Listed are 15 crystals that contain carbon and their mean nearest-neighbour distance and density. The calculations used PBEsol and were carried out in the unnamed code. The mean atomic mass is given for reference. It is derived from the formula, not computed.

```
crystal	mean nearest-neighbour distance (Å)	density (g/cm³)	mean atomic mass (u)
GaInC3N6 (R3c)	1.3889	3.6	28
BC2N (Pmm2)	1.5431	3.5	12
LaNiC2 (Amm2)	1.8617	6.8	55
Fe3C (R-3c)	1.8788	7.8	45
GeC (I-4m2)	1.9101	5.7	42
TiTaC2 (P-4m2)	2.0501	7.9	63
TiVCN (R3m)	2.0696	5.7	31
Ge5C (Imm2)	2.1551	5.6	63
Ta3Nb4VC2N6 (Cm)	2.1731	10.6	67
HfNb3CN3 (Amm2)	2.1891	9.7	64
HfNb2CN2 (P3m1)	2.2114	10.2	67
ScTaC2 (Imma)	2.2222	9.1	62
Si6Ge2Sn3C (P3)	2.2493	4.4	57
Hf3Nb2C5 (R-3m)	2.2599	11.1	78
Nb2SbC (P6_3/mmc)	2.3794	8.5	80
```

Nb2SbC has the largest mean nearest-neighbour distance in the table, 2.3794 Å. The smallest mean nearest-neighbour distance belongs to GaInC3N6, at 1.3889 Å. Where the mean nearest-neighbour distance is larger, the mean atomic mass is mostly higher too.

Compare Si6Ge2Sn3C with Ta3Nb4VC2N6. With 2.2493 Å against 2.1731 Å, Si6Ge2Sn3C has the larger mean nearest-neighbour distance. Its mean atomic mass, however, is lower, at 57 u against 67 u. TiTaC2 and TiVCN have nearly the same mean nearest-neighbour distance, 2.0501 Å and 2.0696 Å, but clearly different mean atomic masses: 63 u and 31 u.